Below are 6 crystals that contain selenium. Their net spin moment per atom and volume per atom were calculated with HSE06. The program was VASP.

```
crystal             net moment per atom (μB)  volume per atom (Å³)
MnSe (zinc blende)                     2.500                  26.5
Mn5HgSe2S4 (P3m1)                      2.083                  24.5
Mn3BeSe4 (P-43m)                       1.875                  23.7
MnBeSe2 (P-4m2)                        1.250                  21.3
MnBe3Se4 (P-43m)                       0.625                  19.2
MgVSe2 (C2/m)                          0.000                  19.7
```

As a rule, a larger net spin moment per atom goes with a larger volume per atom in this table. Compare MnBe3Se4 with MgVSe2. MnBe3Se4 has a net spin moment per atom of 0.625 μB, MgVSe2 one of 0.000 μB. Still, MnBe3Se4 has a smaller volume per atom, with 19.2 Å³ against 19.7 Å³. The largest net spin moment per atom in the table belongs to MnSe, at 2.500 μB. The smallest belongs to MgVSe2, at 0.000 μB.